The table below lists the Poisson's ratio, volume per atom and Young's modulus of 7 crystals of space group Pnma that contain selenium, which we calculate with PET-OMat-S+D3(BJ) in UPET 0.3.1. The mean atomic mass in the table is not a result of the calculations but follows from the formula.

| crystal | Poisson's ratio | volume per atom (Å³) | mean atomic mass (u) | Young's modulus (GPa) |
|---|---|---|---|---|
| In2SeS | 0.266 | 28.0 | 85.2 | 40 |
| ScSbSe3 | 0.277 | 23.3 | 80.7 | 70 |
| HgSe | 0.290 | 26.4 | 139.8 | 28 |
| LaScSe3 | 0.297 | 25.0 | 84.2 | 78 |
| SbAsSe3 | 0.319 | 25.1 | 86.7 | 31 |
| LaYSe3 | 0.321 | 27.5 | 92.9 | 62 |
| LaInSe3 | 0.336 | 26.1 | 98.1 | 53 |

LaScSe3 has the highest Young's modulus in the table, 78 GPa, and HgSe has the lowest, 28 GPa. Where the mean atomic mass is higher, the Young's modulus is mostly lower. An exception is LaYSe3: its mean atomic mass of 92.9 u is higher than that of In2SeS (85.2 u), while its Young's modulus of 62 GPa is higher than that of In2SeS (40 GPa).